# Computed band gap and maximum atomic spin moment of crystals that contain vanadium

This table collects band gap and maximum atomic spin moment for 9 crystals that contain vanadium, each calculated with LDA+U in VASP 6.6.1. The calculations start from structures already relaxed with PBE.

| crystal | structure | band gap (eV) | max. spin moment of an atom (μB) |
|---|---|---|---|
| V2AsPO8 | Amm2 | 1.473 | 1.889 |
| VPO4 | Cmcm | 1.408 | 1.900 |
| VAsO4 | Cmcm | 1.331 | 1.878 |
| Ti2TaVO8 | P1 | 0.663 | 1.797 |
| VO2 | I4/m | 0.000 | 1.114 |
| VO2 | fluorite | 0.000 | 1.220 |
| VO2 | rutile | 0.000 | 1.134 |
| TiVW2O8 | Immm | 0.000 | 1.925 |
| V2O3 | R-3c | 0.000 | 1.928 |

Of all entries, V2O3 has the largest maximum atomic spin moment (1.928 μB) and VO2 (I4/m) the smallest (1.114 μB). Sorting the table by band gap leaves the maximum atomic spin moment without any clear pattern.